# Mean nearest-neighbour distance and formation energy of crystals of three elements

For 6 crystals of three elements, the mean nearest-neighbour distance and formation energy were calculated with SevenNet-0 using SevenNet 0.13.0. The values are given below.

```
crystal          mean nearest-neighbour distance (Å)  formation energy (eV/atom)
LaMgGa (P-6m2)                                 2.994                     −0.4306
LiGaS2 (Pna2_1)                                2.332                     −1.0272
BiSbO4 (P2_1/c)                                2.013                     −1.3271
YNbO4 (P4/nbm)                                 1.990                     −3.1148
In2Ge2O7 (C2/m)                                1.837                     −1.6728
CaBe3O4 (Amm2)                                 1.670                     −2.5107
```

A higher formation energy mostly goes together with a larger mean nearest-neighbour distance in this table. An exception is found for In2Ge2O7 and YNbO4: In2Ge2O7 has the higher formation energy of the two (−1.6728 eV/atom against −3.1148 eV/atom), yet its mean nearest-neighbour distance is smaller (1.837 Å against 1.990 Å). The lowest formation energy is obtained for YNbO4 (−3.1148 eV/atom) and the highest formation energy for LaMgGa (−0.4306 eV/atom).